None of the numbers below were measured. The net spin moments per atom of these 8 crystals of four elements were calculated with r2SCAN in the unnamed plane-wave code. Before these calculations, the structures had been relaxed with PBE+D3(BJ). Mean atomic masses need no calculations of this kind, since the formula fixes them.

| crystal | structure | net moment per atom (μB) | mean atomic mass (u) |
|---|---|---|---|
| MgTiP2S6 | C2 | 0.20 | 33 |
| ScVTe2Se2 | P-6m2 | 0.23 | 85 |
| YVTe2Se2 | P-6m2 | 0.00 | 92 |
| ReMoSe2S2 | P-6m2 | 0.12 | 84 |
| V2Sn2SeS7 | P3m1 | 0.18 | 54 |
| Re2TeSe2S | P3m1 | 0.08 | 115 |
| ZrHf2VSe8 | P-3m1 | 0.09 | 94 |
| ScCuAsCl | R3m | 0.15 | 55 |

ScVTe2Se2 has the largest net spin moment per atom in the table, at 0.23 μB, and YVTe2Se2 the smallest, at 0.00 μB. There is a clear tendency here for a higher mean atomic mass to come with a smaller net spin moment per atom. The trend does not hold for ScVTe2Se2 and V2Sn2SeS7. With 85 u against 54 u, ScVTe2Se2 is the one whose mean atomic mass is higher, but its net spin moment per atom is larger (0.23 μB against 0.18 μB). A similar mean atomic mass does not guarantee a similar net spin moment per atom. ScVTe2Se2 and ReMoSe2S2 are close in mean atomic mass (85 u and 84 u) yet differ clearly in net spin moment per atom (0.23 μB and 0.12 μB). One caution applies here. Whether every one of these crystals can be made is not something such calculations reveal, and some are known only on paper.